## Computed change in volume per atom, substitution energy and distance to the site's neighbours across gold-doped crystals

Table of change in volume per atom, substitution energy and distance to the site's neighbours, calculated with PET-OMAD-S in UPET, covering 13 gold-doped crystals.

```
crystal    crystal structure                                                                defect  change in volume (%)  substitution energy (eV)  mean distance to neighbours (Å)
InCu2Ag3               P-6m2                                            Au-doped, cell of 24 atoms                 0.001                     -0.17                            2.881
LiAg7                  Fm-3m                                            Au-doped, cell of 32 atoms                 0.048                     -0.15                            2.851
LaRu2Si2              I4/mmm                                            Au-doped, cell of 25 atoms                 0.425                      0.33                            2.509
Cu2ZnSnS4                I-4                                            Au-doped, cell of 32 atoms                 0.746                      1.85                            2.428
Ag                       fcc                                            Au-doped, cell of 27 atoms                 0.047                     -0.15                            2.867
SrZnPdSi2              I-4m2                                            Au-doped, cell of 25 atoms                 0.659                     -0.38                            2.506
AlAgO2              P6_3/mmc                                            Au-doped, cell of 32 atoms                 0.085                      0.17                            2.058
Rh                       fcc                                            Au-doped, cell of 27 atoms                 0.937                      0.59                            2.716
CaMg3                  Fm-3m                                            Au-doped, cell of 32 atoms                -2.557                     -0.77                            2.989
GeTe                     R3m  Au-doped, −1.5% biaxial strain in the (0001) plane, cell of 32 atoms                -1.109                      0.31                            2.925
Mg                       fcc                                            Au-doped, cell of 27 atoms                -2.272                     -1.11                            3.059
ZnS                      R3m                                            Au-doped, cell of 30 atoms                 0.916                      2.53                            2.420
ZnPdP4                    Pc                                            Au-doped, cell of 24 atoms                 1.620                      1.12                            2.609
```

Range of distance to the site's neighbours: from 2.058 Å for Au-doped AlAgO2 up to 3.059 Å for Au-doped Mg. In crystals whose change in volume per atom is larger, the distance to the site's neighbours is mostly smaller. Against the trend, Au-doped Rh has a distance to the site's neighbours of 2.716 Å, larger than the 2.058 Å of Au-doped AlAgO2, even though its change in volume per atom of 0.937 % is larger than the 0.085 % of Au-doped AlAgO2. Taking only the 4 crystals that contain zinc gives a mean distance to the site's neighbours of 2.491 Å. All other entries give 2.762 Å.